## Table of elastic constant C12, Poisson's ratio, minimum direct gap and elastic constant C44 for crystals that contain sulfur

The table below lists elastic constant C12, Poisson's ratio, minimum direct gap and elastic constant C44 for 6 crystals that contain sulfur, calculated with r2SCAN in GPAW.

| crystal | C12 (GPa) | Poisson's ratio | minimum direct gap (eV) | C44 (GPa) |
|---|---|---|---|---|
| ZnCd3S4 (P-43m) | 57.32 | 0.356 | 1.7 | 30 |
| Mg2ScCuS4 (I-42m) | 58.35 | 0.373 | 2.4 | 28 |
| KLiS (P6_3/mmc) | 16.90 | 0.204 | 3.4 | 21 |
| CsLiS (P6_3/mmc) | 13.91 | 0.224 | 2.7 | 16 |
| Li3SbS4 (P-43m) | 2.06 | 0.243 | 3.2 | 4 |
| Cu2S (Pn-3m) | 72.55 | 0.492 | 1.7 | 1 |

For the 3 entries that contain lithium, the mean minimum direct gap is 3.1 eV. The remaining entries give 1.9 eV. Broadly, a higher Poisson's ratio comes with a smaller minimum direct gap in this table, although the pattern is not strict. The tendency does not hold for Mg2ScCuS4 and ZnCd3S4. Although Mg2ScCuS4 has the higher Poisson's ratio, 0.373 compared with 0.356, its minimum direct gap of 2.4 eV is larger than the 1.7 eV of ZnCd3S4.